We calculated the mean nearest-neighbour distance, maximum zone-centre phonon frequency without LO shift and formation energy of 9 crystals of space group Pm. The method was PET-OMat-S. The calculations ran in UPET 0.3.1.

```
crystal      mean nearest-neighbour distance (Å)  max. phonon at Γ, no LO shift (cm⁻¹)  formation energy (eV/atom)
Ni2PdSi4Ge                                2.3533                                376.77                       -0.18
Mn3NiSb3As5                               2.4322                                316.14                       -0.12
Nb3VB4                                    2.1106                                653.91                       -0.74
In2Ni4CuAg                                2.5903                                230.92                        0.00
Hf3SiGe2N8                                1.8840                                910.94                       -0.93
Co6NiCu                                   2.4638                                282.06                        0.06
GaIn5N6                                   2.1097                                585.75                       -0.03
W4Si7Ge                                   2.6095                                418.87                       -0.27
MnFe4Co3                                  2.4486                                308.75                        0.00
```

The formation energy and the maximum zone-centre phonon frequency without LO shift tend to move in opposite directions. There may be exceptions. The tendency does not hold for GaIn5N6 and Ni2PdSi4Ge. The formation energy of GaIn5N6 is -0.03 eV/atom, that of Ni2PdSi4Ge is -0.18 eV/atom. The maximum zone-centre phonon frequency without LO shift of GaIn5N6 is 585.75 cm⁻¹, that of Ni2PdSi4Ge is 376.77 cm⁻¹, so it is higher for GaIn5N6.